### Density and volume per atom for elemental crystals

The following table contains calculated density and volume per atom for 12 elemental crystals. All calculations used RPBE+D4 and were run in VASP 6.6.1.

```json
[
  {"crystal": "Al", "structure": "hcp", "density (g/cm³)": 2.86, "volume per atom (Å³)": 15.7},
  {"crystal": "Si", "structure": "I4_1/amd", "density (g/cm³)": 3.26, "volume per atom (Å³)": 14.3},
  {"crystal": "Ti", "structure": "hcp", "density (g/cm³)": 4.59, "volume per atom (Å³)": 17.3},
  {"crystal": "As", "structure": "R-3m", "density (g/cm³)": 6.21, "volume per atom (Å³)": 20.0},
  {"crystal": "Ge", "structure": "Cmmm", "density (g/cm³)": 6.62, "volume per atom (Å³)": 18.2},
  {"crystal": "Te", "structure": "P3_121", "density (g/cm³)": 6.89, "volume per atom (Å³)": 30.8},
  {"crystal": "Sb", "structure": "I4/mmm", "density (g/cm³)": 7.87, "volume per atom (Å³)": 25.7},
  {"crystal": "Cu", "structure": "Cmcm", "density (g/cm³)": 8.92, "volume per atom (Å³)": 11.8},
  {"crystal": "Co", "structure": "hcp", "density (g/cm³)": 9.30, "volume per atom (Å³)": 10.5},
  {"crystal": "Ag", "structure": "bcc", "density (g/cm³)": 10.50, "volume per atom (Å³)": 17.1},
  {"crystal": "Ru", "structure": "hcp", "density (g/cm³)": 12.45, "volume per atom (Å³)": 13.5},
  {"crystal": "Ta", "structure": "hcp", "density (g/cm³)": 16.12, "volume per atom (Å³)": 18.6}
]
```

We find no consistent trend linking the volume per atom to the density among the entries listed. For each crystal the density was obtained as the mean atomic mass over the volume per atom, taking the mass in u and the volume in Å³, and converting to g/cm³ with a factor of 1.6605. Across the table, the volume per atom is largest for Te (30.8 Å³) and smallest for Co (10.5 Å³).